# Volume per atom, band gap and formation energy of crystals that contain calcium

The table lists the volume per atom, band gap and formation energy of 10 crystals that contain calcium, all calculated with LDA in SIESTA 5.4.2.

| crystal | volume per atom (Å³) | band gap (eV) | formation energy (eV/atom) |
|---|---|---|---|
| SrCaF4 (Imma) | 14.0 | 6.87 | -4.38 |
| Ca4Cl5F3 (P-43m) | 19.5 | 5.03 | -3.18 |
| SrCaO2 (P-6m2) | 14.5 | 2.91 | -3.27 |
| Na2CaH2Cl2 (P4/mmm) | 21.3 | 2.21 | -1.32 |
| CaCuN (P6_3/mmc) | 12.6 | 0.00 | -0.62 |
| CaCu5 (P6/mmm) | 13.8 | 0.00 | -0.09 |
| CaMg14Nb (P-6m2) | 21.7 | 0.00 | 0.09 |
| Ca3SnS (Pm-3m) | 27.7 | 0.00 | -1.33 |
| Ca2NbO4 (I4/mmm) | 13.0 | 0.00 | -3.33 |
| Ba2Ca2Zn3HgO8 (P4/mmm) | 14.2 | 0.00 | -2.30 |

The formation energy varies from crystal to crystal without any evident link to the volume per atom. SrCaF4 and CaCu5 have nearly the same volume per atom, 14.0 Å³ and 13.8 Å³, but their formation energy differs clearly: -4.38 eV/atom against -0.09 eV/atom. LDA usually gives volumes slightly smaller than measured, and so densities slightly too high.